**Calculated densities of states near the Fermi level for crystals of space group P6/mmm**

Listed below are 6 crystals of space group P6/mmm together with their densities of states near the Fermi level. The values come from SCAN calculations performed in GPAW. Structural relaxation was carried out beforehand with r2SCAN, and the resulting structures were used without further change. The mean atomic mass requires no calculation beyond the chemical formula of each crystal.

```
crystal,mean atomic mass (u),DOS within 0.2 eV of the Fermi level (states/eV per atom)
LaAu2,178,0.69
LaCu2,89,0.59
ZrC2,38,0.29
ZrB2,38,0.10
LaAg2,118,0.74
HfSi2,78,0.49
```

There is a general tendency for the density of states near the Fermi level to increase along with the mean atomic mass, with some departures from it. The trend does not hold for LaAu2 and LaAg2. Although the mean atomic mass of LaAu2 is higher (178 u compared with 118 u), its density of states near the Fermi level of 0.69 states/eV per atom is lower than the 0.74 states/eV per atom of LaAg2. Replacing one element by the next one down its group does not change the density of states near the Fermi level in a single direction: LaCu2 0.59 states/eV per atom, LaAg2 0.74 states/eV per atom, LaAu2 0.69 states/eV per atom. The highest density of states near the Fermi level in the table belongs to LaAg2 (0.74 states/eV per atom), and the lowest to ZrB2 (0.10 states/eV per atom). A mean density of states near the Fermi level of 0.67 states/eV per atom is found for the 3 crystals that contain lanthanum, against 0.29 states/eV per atom for all other entries.